## Table of density of states near the Fermi level and work function for films that contain silicon

The table lists the density of states near the Fermi level and work function of 13 films that contain silicon, calculated with r2SCAN in the unnamed code. The geometries come from an earlier relaxation with PBEsol.

| crystal | crystal structure | film | DOS within 0.2 eV of the Fermi level (states/eV per atom) | work function (eV) |
|---|---|---|---|---|
| LaPt2SiGe(010) | Pmm2 | 6.5 Å | 0.59 | 4.03 |
| Y2Al3SiSn(010) | Cm | 4.1 Å | 0.52 | 4.23 |
| NiPtSi(100) | I-4m2 | 3.9 Å | 0.49 | 5.21 |
| NiPtSiGe(010) | P2_1/m | 7.1 Å | 0.48 | 4.83 |
| ZrReSi(10-10) | P-62m | 12.0 Å | 0.47 | 4.00 |
| NiPdSiGe(010) | P2_1/m | 3.4 Å | 0.43 | 4.73 |
| PtSi(010) | Pnma | 5.4 Å | 0.36 | 4.88 |
| SiGe6C(11-20) | P3m1 | 5.7 Å | 0.34 | 4.87 |
| Si5Ge4C(11-20) | R3m | 5.6 Å | 0.30 | 4.85 |
| TaSiC2(11-20) | R3m | 9.6 Å | 0.20 | 4.00 |
| Hf2TaSi3C6(11-20) | – | 10 Å, Ta at the surface | 0.19 | 3.86 |
| TaSi3C4(11-20) | P3m1 | 7.9 Å | 0.16 | 4.17 |
| Si2Ge3Pb(010) | Imm2 | 18.3 Å | 0.15 | 4.81 |

No crystal here exceeds LaPt2SiGe(010) in density of states near the Fermi level, and none falls below Si2Ge3Pb(010). Knowing the work function of a crystal here says little about its density of states near the Fermi level. The 3 crystals that contain tantalum have a mean density of states near the Fermi level of 0.18 states/eV per atom, the others one of 0.41 states/eV per atom. Although the work function of LaPt2SiGe(010) (4.03 eV) is close to that of TaSiC2(11-20) (4.00 eV), their densities of states near the Fermi level differ clearly, at 0.59 states/eV per atom and 0.20 states/eV per atom.